# Computed density of states near the Fermi level, maximum atomic spin moment and defect formation energy across hydrogen interstitials

The table below lists the density of states near the Fermi level, maximum atomic spin moment and defect formation energy of 6 hydrogen interstitials, calculated with PBEsol in Quantum ESPRESSO.

| crystal | crystal structure | defect | DOS within 0.4 eV of the Fermi level (states/eV per atom) | max. spin moment of an atom (μB) | defect formation energy (eV) |
|---|---|---|---|---|---|
| Fe | fcc | H interstitial, cell of 28 atoms | 1.530 | 0.005 | −0.11 |
| CrSi | P2_13 | H interstitial, cell of 33 atoms | 0.956 | 0.130 | −0.03 |
| FeN | I-4m2 | H interstitial, +2.4% biaxial strain in the (001) plane, cell of 33 atoms | 0.489 | 1.628 | 0.36 |
| TiVO4 | Cmmm | H interstitial, cell of 25 atoms | 0.407 | 0.879 | −0.11 |
| NbVO4 | P-42_1m | H interstitial, cell of 25 atoms | 0.394 | 1.376 | 0.44 |
| MnB2 | P6/mmm | H interstitial, cell of 25 atoms | 0.308 | 2.029 | 1.99 |

Of all entries, the H interstitial in Fe has the highest density of states near the Fermi level at 1.530 states/eV per atom, while the H interstitial in MnB2 has the lowest at 0.308 states/eV per atom. As a general tendency, a higher density of states near the Fermi level goes with a smaller maximum atomic spin moment in this table. Compare the H interstitial in FeN with the H interstitial in TiVO4. The density of states near the Fermi level of the H interstitial in FeN is higher (0.489 states/eV per atom against 0.407 states/eV per atom), yet its maximum atomic spin moment (1.628 μB) is larger than that of the H interstitial in TiVO4 (0.879 μB).

All defects are taken as neutral. Their energies refer to atoms exchanged with the pure elements.